# Films that contain strontium and their band gap and surface energy

Below you will find 14 films that contain strontium. Their band gap and surface energy were computed with r2SCAN in VASP.

| crystal | crystal structure | film | band gap (eV) | surface energy (J/m²) |
|---|---|---|---|---|
| SrCa3(111) | Cu3Au type | 6.4 Å | 0.00 | 0.454 |
| SrPd2As2(100) | I4/mmm | 8.7 Å | 0.00 | 0.832 |
| SrPtGe3(100) | I4mm | 9.0 Å | 0.00 | 0.784 |
| SrCaPCl(110) | P4/mmm | 6.1 Å | 1.53 | 0.334 |
| Sr2Cu3O5(100) | Cmmm | 3.9 Å | 0.00 | 1.100 |
| Ba2Sr2P2O(100) | I4/mmm | 4.8 Å | 0.94 | 0.598 |
| Sr2CuO4(001) | I4/mmm | 6.1 Å | 0.00 | 0.625 |
| SrSO3(010) | P2_1/m | 7.9 Å | 4.55 | 0.675 |
| Sr2As(100) | I4/mmm | 7.1 Å | 0.00 | 0.526 |
| Sr2GaSbO6(100) | I4/m | 8.3 Å | 1.65 | 1.403 |
| BaSrF4(100) | P4/nmm | 8.4 Å | 6.31 | 0.536 |
| SrGe2(11-20) | CdI2 type | 8.2 Å | 0.00 | 0.669 |
| SrPt2Si(11-20) | P6_222 | 4.1 Å | 0.00 | 1.242 |
| SrS(001) | rock salt | 17.9 Å | 2.90 | 0.459 |

The highest surface energy in the table belongs to Sr2GaSbO6(100) (1.403 J/m²). The lowest surface energy belongs to SrCaPCl(110) (0.334 J/m²). Sorting by surface energy does not bring any clear order into band gap for this set. Compare SrSO3(010) and SrGe2(11-20). Their surface energy is close (0.675 J/m² versus 0.669 J/m²), while their band gap is not (4.55 eV versus 0.00 eV).